# Computed values of Fermi velocity, net spin moment per atom and density of states near the Fermi level for crystals of space group P3m1

The following table contains calculated Fermi velocity, net spin moment per atom and density of states near the Fermi level for 13 crystals of space group P3m1. The calculations used PBE as implemented in CP2K 2026.2. The structures used here had been relaxed previously with a separate method, PBEsol.

```json
[
  {"crystal": "ZnCoSO", "mean Fermi velocity (×10⁵ m/s)": 1.648, "net moment per atom (μB)": 0.74, "DOS within 0.2 eV of the Fermi level (states/eV per atom)": 0.3},
  {"crystal": "ZnCrSe2", "mean Fermi velocity (×10⁵ m/s)": 3.017, "net moment per atom (μB)": 1.00, "DOS within 0.2 eV of the Fermi level (states/eV per atom)": 0.4},
  {"crystal": "MnCrTeS", "mean Fermi velocity (×10⁵ m/s)": 2.902, "net moment per atom (μB)": 0.24, "DOS within 0.2 eV of the Fermi level (states/eV per atom)": 0.5},
  {"crystal": "CrCdTeS", "mean Fermi velocity (×10⁵ m/s)": 3.650, "net moment per atom (μB)": 0.91, "DOS within 0.2 eV of the Fermi level (states/eV per atom)": 0.5},
  {"crystal": "MnCrSbP", "mean Fermi velocity (×10⁵ m/s)": 3.528, "net moment per atom (μB)": 1.24, "DOS within 0.2 eV of the Fermi level (states/eV per atom)": 0.6},
  {"crystal": "CrMoN2", "mean Fermi velocity (×10⁵ m/s)": 2.508, "net moment per atom (μB)": 0.42, "DOS within 0.2 eV of the Fermi level (states/eV per atom)": 0.6},
  {"crystal": "MnCrBiP", "mean Fermi velocity (×10⁵ m/s)": 3.210, "net moment per atom (μB)": 1.28, "DOS within 0.2 eV of the Fermi level (states/eV per atom)": 0.6},
  {"crystal": "Co2TeO", "mean Fermi velocity (×10⁵ m/s)": 2.058, "net moment per atom (μB)": 0.69, "DOS within 0.2 eV of the Fermi level (states/eV per atom)": 0.6},
  {"crystal": "CoHgSeO", "mean Fermi velocity (×10⁵ m/s)": 3.923, "net moment per atom (μB)": 0.54, "DOS within 0.2 eV of the Fermi level (states/eV per atom)": 0.7},
  {"crystal": "CoCuPt", "mean Fermi velocity (×10⁵ m/s)": 3.808, "net moment per atom (μB)": 0.67, "DOS within 0.2 eV of the Fermi level (states/eV per atom)": 0.9},
  {"crystal": "FeCoCu", "mean Fermi velocity (×10⁵ m/s)": 2.619, "net moment per atom (μB)": 1.28, "DOS within 0.2 eV of the Fermi level (states/eV per atom)": 1.1},
  {"crystal": "FeCoPt", "mean Fermi velocity (×10⁵ m/s)": 2.837, "net moment per atom (μB)": 1.58, "DOS within 0.2 eV of the Fermi level (states/eV per atom)": 1.1},
  {"crystal": "NiCuRh", "mean Fermi velocity (×10⁵ m/s)": 2.182, "net moment per atom (μB)": 0.00, "DOS within 0.2 eV of the Fermi level (states/eV per atom)": 1.7}
]
```

The Fermi velocity does not vary in any consistent way with the net spin moment per atom among these crystals. The net spin moment per atom is largest for FeCoPt, at 1.58 μB, and smallest for NiCuRh, at 0.00 μB.